Calculated density of states near the Fermi level and net spin moment per atom of films that contain boron

Below are 12 films that contain boron with their density of states near the Fermi level and net spin moment per atom. The values come from calculations with LDA, run in SIESTA 5.4.2. The crystal structures were relaxed beforehand with a different method, PBEsol.

| crystal | crystal structure | film | DOS within 0.2 eV of the Fermi level (states/eV per atom) | net moment per atom (μB) |
|---|---|---|---|---|
| Co2B(101) | I4/mcm | 6.4 Å | 1.30 | 0.64 |
| Co3B(100) | Pnma | 7.6 Å | 1.07 | 0.84 |
| FeNiB(110) | Fmmm | 3.6 Å | 1.03 | 0.75 |
| Fe3NiB2(110) | Fmm2 | 5.4 Å | 0.82 | 1.05 |
| FeCoB(110) | Fmmm | 7.1 Å | 0.81 | 0.98 |
| FeB(001) | Pnma | 7.9 Å | 0.72 | 0.79 |
| Fe2MoB4(001) | Immm | 18.8 Å | 0.57 | 0.26 |
| MnCoMoB4(001) | – | 12 Å, Mn at the surface | 0.46 | 0.10 |
| MnFe2Ni3B6(010) | – | 9 Å, Mn at the surface | 0.45 | 0.14 |
| FeCoMoB4(001) | – | 12 Å, Fe at the surface | 0.40 | 0.18 |
| FeB4(010) | Pnnm | 7.9 Å | 0.35 | 0.04 |
| Mn2Al3B10(10-11) | – | 10 Å, Mn at the surface | 0.34 | 0.39 |

The net spin moment per atom and the density of states near the Fermi level tend to rise together. A larger net spin moment per atom mostly goes with a higher density of states near the Fermi level. Compare FeCoB(110) and Co2B(101). FeCoB(110) has a larger net spin moment per atom, 0.98 μB against 0.64 μB. Yet its density of states near the Fermi level is lower, 0.81 states/eV per atom against 1.30 states/eV per atom. The density of states near the Fermi level ranges from 0.34 states/eV per atom for Mn2Al3B10(10-11) to 1.30 states/eV per atom for Co2B(101). The mean density of states near the Fermi level is 0.42 states/eV per atom for the crystals that contain manganese. There are 3 of them. The mean for all other crystals is 0.79 states/eV per atom.